The table lists longitudinal speed of sound and effective hole mass for 7 crystals that contain copper, calculated with PBEsol in the unnamed plane-wave code.

| crystal | longitudinal speed of sound (km/s) | hole mass (mₑ) |
|---|---|---|
| Al2Cu2TeS3 (C2) | 5.407 | 0.42 |
| HfZnCu2Se4 (I-4) | 3.793 | 0.64 |
| ZnGa2CdCu2S6 (P1) | 5.177 | 0.32 |
| MgCu2SiS4 (I-42m) | 5.960 | 0.62 |
| ZnCu2GeS4 (I-42m) | 5.463 | 0.25 |
| LiTa2CuO6 (R-3) | 5.972 | 2.31 |
| Sc2CuAgS4 (I-42m) | 4.782 | 1.16 |

In this table, longitudinal speed of sound and effective hole mass show no clear relation. The 3 entries that contain zinc average 4.811 km/s in longitudinal speed of sound, against 5.530 km/s for all other entries. The longitudinal speed of sound is highest for LiTa2CuO6, at 5.972 km/s, and lowest for HfZnCu2Se4, at 3.793 km/s. The longitudinal speed of sound of MgCu2SiS4 (5.960 km/s) is close to that of LiTa2CuO6 (5.972 km/s). Their effective hole masses, 0.62 mₑ and 2.31 mₑ, are not. Calculations of this kind leave open whether all these crystals can be made. Some of them exist only on paper.